## Product of resistivity and mean free path, elastic constant C13 and elastic constant C33 of crystals of two elements

The table lists the product of resistivity and mean free path, elastic constant C13 and elastic constant C33 of 6 crystals of two elements. All values were calculated with r2SCAN in the unnamed plane-wave code.

```
crystal          resistivity × mean free path (×10⁻¹⁶ Ω m²)  C13 (GPa)  C33 (GPa)
NbIr (P4/mmm)                                           6.0        196        472
AgRh3 (P4/mmm)                                          6.4        156        268
TiCu (P4/mmm)                                           5.4        129        194
ZrN (NiAs type)                                        13.1        121        547
Al3W2 (I4/mmm)                                         13.4        114        313
TiAl3 (I4/mmm)                                         14.5         50        237
```

- The elastic constant C13 and the product of resistivity and mean free path tend to move in opposite directions. A higher elastic constant C13 usually comes with a smaller product of resistivity and mean free path.
- Compare NbIr and TiCu. The elastic constant C13 of NbIr is higher: 196 GPa against 129 GPa. But its product of resistivity and mean free path is larger: 6.0 ×10⁻¹⁶ Ω m² against 5.4 ×10⁻¹⁶ Ω m².
- TiAl3 has the largest product of resistivity and mean free path in the table, 14.5 ×10⁻¹⁶ Ω m². TiCu has the smallest product of resistivity and mean free path, 5.4 ×10⁻¹⁶ Ω m².